## Bulk modulus, lattice parameter c and elastic constant C13 across a set of crystals of space group R-3 that contain fluorine

Calculated values of bulk modulus, lattice parameter c and elastic constant C13 for 7 crystals of space group R-3 that contain fluorine are collected in the table. The calculations used PET-OMat-S in UPET 0.3.1.

| crystal | bulk modulus (GPa) | c (Å) | C13 (GPa) |
|---|---|---|---|
| MnWF6 | 12 | 14.4361 | 11.49 |
| PdPtF6 | 34 | 14.3981 | 32.96 |
| MnPtF6 | 22 | 14.2238 | 22.23 |
| NiWF6 | 24 | 14.1087 | 23.58 |
| ZnPtF6 | 34 | 13.8952 | 32.26 |
| NiPtF6 | 38 | 13.7902 | 34.22 |
| Li3CoF6 | 51 | 10.0320 | 32.75 |

At the top of the range, Li3CoF6 reaches a bulk modulus of 51 GPa. At the bottom stands MnWF6 with 12 GPa. The elastic constant C13 and the bulk modulus tend to rise together: a crystal whose elastic constant C13 is higher usually has a higher bulk modulus. Compare PdPtF6 with Li3CoF6: PdPtF6 has the higher elastic constant C13, 32.96 GPa against 32.75 GPa, and still its bulk modulus (34 GPa) is lower than that of Li3CoF6 (51 GPa).